Listed below are the maximum atomic spin moment, maximum gap near the Fermi level and distance to the site's neighbours of 6 zirconium-doped crystals. All values were obtained from calculations with r2SCAN in VASP 6.6.1.

```
crystal   crystal structure                      defect  max. spin moment of an atom (μB)  max. gap near the Fermi level (eV)  mean distance to neighbours (Å)
YClO                 P4/nmm  Zr-doped, cell of 24 atoms                             0.638                                4.25                            2.119
Na3BiO4                P2/c  Zr-doped, cell of 32 atoms                             0.397                                2.30                            2.119
Y2TaNbO8                 C2  Zr-doped, cell of 24 atoms                             0.719                                3.28                            2.242
KNbO3                   R3m  Zr-doped, cell of 35 atoms                             0.074                                2.57                            2.052
LaYAl2O6                R32  Zr-doped, cell of 40 atoms                             0.683                                4.18                            2.208
Cs2NaYF6              Fm-3m  Zr-doped, cell of 40 atoms                             0.750                                7.36                            2.134
```

Of the crystals listed, Zr-doped Y2TaNbO8 has the largest distance to the site's neighbours, at 2.242 Å, and Zr-doped KNbO3 the smallest, at 2.052 Å. Crystals with a larger maximum atomic spin moment mostly have a larger distance to the site's neighbours as well. Zr-doped Cs2NaYF6 and Zr-doped Y2TaNbO8 run against this tendency. Although Zr-doped Cs2NaYF6 has the larger maximum atomic spin moment (0.750 μB, compared with 0.719 μB for Zr-doped Y2TaNbO8), its distance to the site's neighbours of 2.134 Å is smaller than the 2.242 Å of Zr-doped Y2TaNbO8.